The table lists formation energy, lattice parameter a and Debye temperature for 7 crystals of space group P31m that contain nitrogen. All values were calculated with PET-OMat-S+D3(BJ) in UPET 0.3.1.

```
crystal      formation energy (eV/atom)  a (Å)  elastic Debye temperature (K)
Mg3Si2SnN6                        -0.85  5.519                            637
Al2Ga9InN12                       -0.72  5.561                            633
Zr2TiZn3N6                        -1.01  5.567                            493
AlGa9In2N12                       -0.57  5.623                            580
AlGa3In2N6                        -0.55  5.716                            541
Mg3SiSn2N6                        -0.64  5.732                            543
In6As5N                           -0.10  7.234                            237
```

As a rule, a higher Debye temperature comes with a smaller lattice parameter a. The rule is not strict. Mg3SiSn2N6 and Zr2TiZn3N6 are one exception. The Debye temperature of Mg3SiSn2N6 is higher (543 K against 493 K). But its lattice parameter a is larger (5.732 Å against 5.567 Å). The highest Debye temperature in the table belongs to Mg3Si2SnN6. The lowest belongs to In6As5N.